For 11 crystals of two elements, GLLB-SC calculations in GPAW 26.7.0 yield the minimum direct gaps shown in the table. We relax all structures with PBE+D3(BJ) before these calculations. Unlike the other columns, the mean atomic mass follows from the formula rather than from the calculations.

| crystal | mean atomic mass (u) | minimum direct gap (eV) |
|---|---|---|
| PtS2 (P6_3mc) | 86.4 | 1.3 |
| MoSe2 (P6_3/mmc) | 84.6 | 1.8 |
| MoS2 (P6_3/mmc) | 53.4 | 2.0 |
| MoS2 (R3m) | 53.4 | 2.1 |
| WS2 (R3m) | 82.7 | 2.3 |
| GaS (R-3m) | 50.9 | 2.6 |
| PbI2 (P3m1) | 153.7 | 3.7 |
| TiCl4 (P2/c) | 37.9 | 4.0 |
| SiS2 (Ibam) | 30.7 | 5.0 |
| TeF4 (P2_12_12_1) | 40.7 | 6.1 |
| MgCl2 (CdI2 type) | 31.7 | 9.4 |

In general, where the minimum direct gap is larger, the mean atomic mass is lower. The trend fails for PbI2 against MoS2 (P6_3/mmc): PbI2 leads in minimum direct gap (3.7 eV against 2.0 eV), but its mean atomic mass is higher (153.7 u against 53.4 u).

MgCl2 tops the table in minimum direct gap with 9.4 eV. PtS2 sits at the bottom with 1.3 eV. Averaged over the 6 crystals that contain sulfur, the minimum direct gap is 2.5 eV. The other crystals average 5.0 eV.